The table lists elastic constant C11 and effective hole mass for 10 crystals of space group R3, calculated with r2SCAN in the unnamed code.

```
crystal,C11 (GPa),hole mass (mₑ)
MgZnGe2O6,380.79,2.3
Al3InO6,432.79,2.1
Al2GaInO6,420.89,1.7
Sc2AlInO6,343.24,1.7
Sc2AlN3,265.49,0.5
Zn6Se5S,109.69,0.4
Si13C,217.27,0.3
Si11Ge,195.55,0.2
Si13Sn,183.68,0.2
Si13Ge,193.53,0.2
```

By and large, the crystals with the larger effective hole mass are also those with the higher elastic constant C11. Zn6Se5S and Si11Ge break the pattern. The effective hole mass of Zn6Se5S is larger (0.4 mₑ against 0.2 mₑ), but its elastic constant C11 is lower (109.69 GPa against 195.55 GPa). For the 4 crystals that contain oxygen, the mean effective hole mass comes to 1.9 mₑ. The remaining crystals give 0.3 mₑ.

Such calculations say nothing about whether every one of these crystals can be made, and some have been described only on paper.